The table below lists maximum gap near the Fermi level, distance to the site's neighbours and change in volume per atom for 7 point defects in crystals that contain bismuth. All values are calculated, using PBEsol in the unnamed plane-wave code.

<table>
<tr><th>crystal</th><th>crystal structure</th><th>defect</th><th>max. gap near the Fermi level (eV)</th><th>mean distance to neighbours (Å)</th><th>change in volume (%)</th></tr>
<tr><td>NaTi2BiO6</td><td>R3</td><td>25% Nb</td><td>2.474</td><td>1.99</td><td>1.25</td></tr>
<tr><td>GaBiTeO6</td><td>P312</td><td>Zn-doped, cell of 54 atoms</td><td>2.167</td><td>2.06</td><td>−0.27</td></tr>
<tr><td>BiSeO</td><td>I4/mmm</td><td>S-doped, cell of 30 atoms</td><td>0.301</td><td>2.23</td><td>−0.81</td></tr>
<tr><td>AgMo2BiO8</td><td>I-4</td><td>Na-doped, cell of 48 atoms</td><td>2.040</td><td>2.49</td><td>−0.06</td></tr>
<tr><td>Sr2ScBiO6</td><td>R-3</td><td>Ba-doped, cell of 40 atoms</td><td>2.140</td><td>2.61</td><td>0.80</td></tr>
<tr><td>Li3BiS3</td><td>R3c</td><td>25% Pb</td><td>2.152</td><td>2.63</td><td>0.06</td></tr>
<tr><td>Sr2Ca2BiSbO</td><td>I4mm</td><td>As-doped, cell of 35 atoms</td><td>0.726</td><td>3.26</td><td>−1.50</td></tr>
</table>

Crystals with a larger change in volume per atom mostly have a larger maximum gap near the Fermi level as well. It's a tendency, not a rule. Zn-doped GaBiTeO6 and Ba-doped Sr2ScBiO6 are a counterexample. With 0.80 % against −0.27 %, Ba-doped Sr2ScBiO6 has the larger change in volume per atom. But its maximum gap near the Fermi level is smaller: 2.140 eV, against 2.167 eV for Zn-doped GaBiTeO6.